# Calculated bulk modulus, elastic constant C13 and maximum zone-centre phonon frequency without LO shift of crystals of space group P3m1

Listed here are 16 crystals of space group P3m1 with their bulk modulus, elastic constant C13 and maximum zone-centre phonon frequency without LO shift, calculated at the PET-MAD-S 1.6 level using UPET.

| crystal | bulk modulus (GPa) | C13 (GPa) | max. phonon at Γ, no LO shift (cm⁻¹) |
|---|---|---|---|
| Si11Ge | 86.16 | 36 | 502.87 |
| Ti2AlRu | 124.82 | 73 | 349.92 |
| AlB2AsP2 | 110.51 | 46 | 745.89 |
| Hf3Mo3C2N4 | 263.65 | 193 | 609.03 |
| Nb5MoB3C3 | 301.86 | 272 | 652.38 |
| Al3Ga3As2N4 | 128.35 | 90 | 767.95 |
| Zn4Te2SeS | 55.39 | 31 | 301.86 |
| AlGa3In2N6 | 173.44 | 97 | 770.38 |
| ZnSiN2 | 184.59 | 85 | 1020.66 |
| Cd4TeSeS2 | 50.21 | 37 | 290.48 |
| SiGe4Sn | 61.02 | 33 | 378.31 |
| Al2CuRh | 123.36 | 80 | 379.14 |
| Al4PN3 | 153.09 | 100 | 773.79 |
| ScAlBiN3 | 171.66 | 80 | 627.55 |
| Mg3Zn3Se2S4 | 61.14 | 39 | 406.85 |
| Zn2TeSe | 52.60 | 30 | 206.90 |

Where one crystal has a higher maximum zone-centre phonon frequency without LO shift than another, its bulk modulus is in most cases higher too. Compared with Hf3Mo3C2N4, Al3Ga3As2N4 has a higher maximum zone-centre phonon frequency without LO shift, 767.95 cm⁻¹ against 609.03 cm⁻¹. Its bulk modulus, however, is lower: 128.35 GPa for Al3Ga3As2N4 and 263.65 GPa for Hf3Mo3C2N4. Of the crystals in the table, 3 contain tellurium. Their mean maximum zone-centre phonon frequency without LO shift is 266.41 cm⁻¹, compared with 614.21 cm⁻¹ for the remaining ones.